This table holds calculated density and volume per atom for 13 crystals of space group P3m1. The method is r2SCAN, and the program is the unnamed code.

\begin{tabular}{lrr}
\hline
crystal & density (g/cm³) & volume per atom (Å³) \\
\hline
TaW3CN3 & 15.8 & 10.4 \\
ZrTiWN3 & 9.6 & 10.5 \\
LaZnAuBi2 & 9.1 & 29.9 \\
MgCo6Si4Ge2 & 6.8 & 12.0 \\
Al3NiCuRu & 6.6 & 12.7 \\
CdHgTeS & 6.5 & 30.3 \\
In3SbAsN & 6.0 & 25.8 \\
AlIn5Sb6 & 5.4 & 34.2 \\
AlGa2As2N & 5.0 & 18.4 \\
Si3Ge3Sn2 & 4.5 & 24.6 \\
Si4Ge3C & 3.9 & 18.4 \\
NbSi5C6 & 3.8 & 11.0 \\
ScAl3N4 & 3.3 & 11.4 \\
\hline
\end{tabular}

No clear link between the volume per atom and the density shows up in these rows. Density is the mean atomic mass divided by the volume per atom. With mass in u and volume in Å³, multiplying by 1.6605 gives g/cm³. The volume per atom of TaW3CN3 is 10.4 Å³, that of ZrTiWN3 10.5 Å³, close to each other. Yet the density is 15.8 g/cm³ for TaW3CN3 and 9.6 g/cm³ for ZrTiWN3. The density ranges from 3.3 g/cm³ for ScAl3N4 up to 15.8 g/cm³ for TaW3CN3.